# Overview of density and mean nearest-neighbour distance in crystals of four elements

The density and mean nearest-neighbour distance shown here for 17 crystals of four elements come from PET-OMat-S calculations run in UPET. Mean atomic masses in the table follow from the formulas and are not results of the calculations.

| crystal | structure | density (g/cm³) | mean nearest-neighbour distance (Å) | mean atomic mass (u) |
|---|---|---|---|---|
| Ni3Cu2AgGe2 | Pmm2 | 9.0 | 2.5267 | 70 |
| ScHf2AgO6 | I-42m | 8.0 | 2.1504 | 61 |
| Mg2CdCu3Sb4 | P-42m | 5.5 | 2.7013 | 84 |
| YBi2IO4 | P4/mmm | 7.7 | 2.4562 | 87 |
| NiCuAgPt | Pmmm | 12.7 | 2.6243 | 106 |
| NbV2WSi8 | Pmmm | 6.1 | 2.5758 | 50 |
| TaNbGeO6 | P4_2nm | 6.4 | 2.0241 | 49 |
| BaGaGeH | P3m1 | 5.4 | 2.1752 | 70 |
| NbVCrN3 | P-6 | 6.5 | 1.9438 | 40 |
| NiPdPt4Si3 | Pm | 13.4 | 2.4005 | 114 |
| ZrHfRu4Si4 | P4/mmm | 8.4 | 2.4996 | 79 |
| GaIn4As4P | Cm | 5.1 | 2.5939 | 86 |
| Sr2CoMoO6 | Fm-3m | 5.6 | 2.1172 | 43 |
| CoCuAu2Pd2 | Pm | 13.3 | 2.6278 | 122 |
| AlIn3As2N2 | Pm | 5.8 | 2.2120 | 69 |
| SiGePb2C4 | P3m1 | 7.8 | 2.0278 | 70 |
| TlMo2BiO6 | Pmm2 | 8.3 | 2.1457 | 70 |

In most cases, the crystals whose mean nearest-neighbour distance is larger also have a higher mean atomic mass. Against the tendency, NbV2WSi8 has a larger mean nearest-neighbour distance than BaGaGeH (2.5758 Å against 2.1752 Å) and still a mean atomic mass that is lower, 50 u against 70 u. Another such case involves Mg2CdCu3Sb4 and NiPdPt4Si3. Although the mean nearest-neighbour distance of Mg2CdCu3Sb4 (2.7013 Å) is larger than that of NiPdPt4Si3 (2.4005 Å), the mean atomic mass of Mg2CdCu3Sb4 is lower, at 84 u compared with 114 u. Mean nearest-neighbour distance ranges from 1.9438 Å for NbVCrN3 to 2.7013 Å for Mg2CdCu3Sb4. NbV2WSi8 and GaIn4As4P have nearly the same mean nearest-neighbour distance (2.5758 Å and 2.5939 Å) but clearly different mean atomic mass, 50 u against 86 u.